Results for crystals of space group P6/mmm: density and volume per atom

I have now computed density and volume per atom for 10 crystals of space group P6/mmm with PBE, running the unnamed code, and the results are collected in the following table.

```
crystal,density (g/cm³),volume per atom (Å³)
KTe2Cl,3.30,41.5
Sc2GaS,2.96,26.9
BeTe2,5.64,25.9
ZnTe3O,6.12,25.2
Ti4Ru,4.15,23.4
ScAl2Sb2As,4.96,23.3
GaAs5,5.94,20.7
MgSi2N2,2.86,12.6
SbO5,4.46,12.5
Li3N,1.31,11.1
```

I see no clear relation between volume per atom and density in this table. The density follows from two quantities, the mean atomic mass and the volume per atom. Dividing the first (in u) by the second (in Å³) and multiplying by 1.6605 gives g/cm³. PBE usually gives volumes slightly larger than measured, and so densities slightly too low.